# The minimum direct gap and lattice parameter a of crystals with the wurtzite structure

Calculations with SCAN in VASP 6.6.1 provide the minimum direct gap and lattice parameter a of the 8 crystals with the wurtzite structure gathered in the table below.

```
crystal  minimum direct gap (eV)  a (Å)
AlN                        4.946  3.102
BeO                        8.600  2.687
LiI                        5.032  4.532
CdTe                       1.010  4.616
SiC                        4.486  3.071
BN                         8.938  2.541
AlAs                       2.240  3.999
MgSe                       3.354  4.208
```

The largest lattice parameter a in the table belongs to CdTe and the smallest to BN, the two values being 4.616 Å and 2.541 Å. Comparing the lattice parameter a with the minimum direct gap, one finds that a larger lattice parameter a goes with a smaller minimum direct gap in most of the table. Compare LiI and SiC. Although the lattice parameter a of LiI is larger (4.532 Å against 3.071 Å), its minimum direct gap (5.032 eV) is larger than the 4.486 eV of SiC.